## Shear modulus and c-axis Drude plasma energy for a set of crystals of three elements

Calculations with PBEsol in the unnamed plane-wave code give the shear modulus and c-axis Drude plasma energy for each of the 10 crystals of three elements in the table.

```
crystal            shear modulus (GPa)  c-axis Drude plasma energy (eV)
Ti2GaN (R3m)                     117.8                            2.710
TaVN (P4/nmm)                    166.4                            3.146
ZrHfC (R3m)                       75.7                            3.353
In3NiPd (P3m1)                    50.0                            4.472
Ti3Ru2Mo (P4/mmm)                 88.7                            4.876
WGeC2 (P-4m2)                     74.8                            5.183
TaNbC2 (P-3m1)                   168.6                            5.414
InNiCu2 (P4/mmm)                  51.0                            5.751
TiGaRu2 (P4/mmm)                  99.3                            5.938
HfTi2N3 (P-3m1)                  186.6                            6.896
```

- Of the crystals in the table, HfTi2N3 has the highest shear modulus (186.6 GPa) and In3NiPd has the lowest shear modulus (50.0 GPa).
- Comparing the c-axis Drude plasma energy with the shear modulus, no clear pattern appears in these data.
- The 3 crystals that contain nitrogen have a mean shear modulus of 156.9 GPa. For the others, the mean is 86.9 GPa.